# Computed values of mean nearest-neighbour distance and surface energy for films with (100) faces that contain boron

Listed here are the mean nearest-neighbour distance and surface energy of 15 films with (100) faces that contain boron, each value calculated with MACE-MPA-0 in MACE.

| crystal | crystal structure | film | mean nearest-neighbour distance (Å) | surface energy (J/m²) |
|---|---|---|---|---|
| B3AsN2(100) | Imm2 | 4.3 Å | 1.63 | 0.28 |
| B3P2N(100) | Imm2 | 7.5 Å | 1.69 | 1.13 |
| ScBN2(100) | C2/m | 10.1 Å | 1.66 | 1.46 |
| LaNi2B2C(100) | I4/mmm | 3.8 Å | 1.84 | 1.61 |
| YNi2B2C(100) | I4/mmm | 7.0 Å | 1.85 | 1.95 |
| CaPbB4C4(100) | I422 | 8.1 Å | 1.74 | 2.17 |
| ScNbB2(100) | Pmn2_1 | 7.9 Å | 2.08 | 2.33 |
| RuB2(100) | Pmmn | 8.5 Å | 1.87 | 2.39 |
| Co2W2BAs(100) | Pmn2_1 | 5.1 Å | 2.18 | 2.52 |
| CoB(100) | Pnma | 10.2 Å | 1.95 | 2.61 |
| CoNiB2(100) | Pmn2_1 | 8.9 Å | 1.94 | 2.64 |
| MnFeB2(100) | Pmn2_1 | 7.4 Å | 1.92 | 2.79 |
| Ni2B(100) | I4/mcm | 7.5 Å | 2.02 | 3.36 |
| Cr3B4(100) | Immm | 4.3 Å | 1.90 | 3.50 |
| FeW2B2(100) | Immm | 7.9 Å | 2.08 | 3.98 |

As a rule, the mean nearest-neighbour distance and the surface energy rise together in this table, though not in every case. One deviation concerns ScNbB2(100) and Cr3B4(100): with 2.08 Å against 1.90 Å, ScNbB2(100) has the larger mean nearest-neighbour distance, yet its surface energy, 2.33 J/m², is lower than the 3.50 J/m² of Cr3B4(100). Averaged over the 3 crystals that contain nitrogen, the surface energy is 0.96 J/m². For the rest it is 2.65 J/m².